For 20 crystals of space group P4/nmm I computed the maximum zone-centre phonon frequency without LO shift and entropy at 298 K with PET-OMAD-S in UPET 0.3.1, and the results are collected in the table below. The mean atomic mass given in the table is derived from the formula alone.

| crystal | max. phonon at Γ, no LO shift (cm⁻¹) | mean atomic mass (u) | entropy at 298 K (J/(K·mol of atoms)) |
|---|---|---|---|
| LaAgPb2 | 125.0 | 165 | 54.12 |
| KCdSb | 142.8 | 91 | 47.17 |
| ZrAg | 212.0 | 100 | 37.73 |
| HfSnSe | 229.8 | 125 | 38.70 |
| TaMo | 253.1 | 138 | 33.09 |
| BaZnAsF | 263.1 | 74 | 37.22 |
| BaClF | 275.9 | 64 | 36.33 |
| PbClF | 280.6 | 87 | 40.03 |
| NaZnP | 295.9 | 40 | 32.42 |
| CaZnAsF | 302.4 | 50 | 32.17 |
| NaMgAs | 309.1 | 41 | 34.72 |
| CsLiSe | 337.9 | 73 | 40.13 |
| RbLiSe | 347.0 | 57 | 37.93 |
| KLiSe | 362.4 | 42 | 34.57 |
| HfSiS | 373.1 | 80 | 25.68 |
| RbLiS | 381.7 | 41 | 32.83 |
| NaLiSe | 399.9 | 36 | 31.62 |
| VRuN | 598.4 | 55 | 21.06 |
| RuWN | 711.5 | 100 | 23.18 |
| BaHI | 784.9 | 88 | 36.28 |

The entropy at 298 K spans from 21.06 J/(K·mol of atoms) for VRuN up to 54.12 J/(K·mol of atoms) for LaAgPb2. On the whole, a higher maximum zone-centre phonon frequency without LO shift goes along with a lower entropy at 298 K in this set. This does not hold for CsLiSe and TaMo: the maximum zone-centre phonon frequency without LO shift of CsLiSe is higher (337.9 cm⁻¹ compared with 253.1 cm⁻¹), but its entropy at 298 K is higher, 40.13 J/(K·mol of atoms) against 33.09 J/(K·mol of atoms). A further case that does not fit is BaHI compared with CaZnAsF: even with the higher maximum zone-centre phonon frequency without LO shift of the two, 784.9 cm⁻¹ against 302.4 cm⁻¹, BaHI shows a higher entropy at 298 K of 36.28 J/(K·mol of atoms), while CaZnAsF sits at 32.17 J/(K·mol of atoms). The series NaLiSe 31.62 J/(K·mol of atoms), KLiSe 34.57 J/(K·mol of atoms), RbLiSe 37.93 J/(K·mol of atoms), CsLiSe 40.13 J/(K·mol of atoms) changes only one element, moving down a group, and the entropy at 298 K increases each time.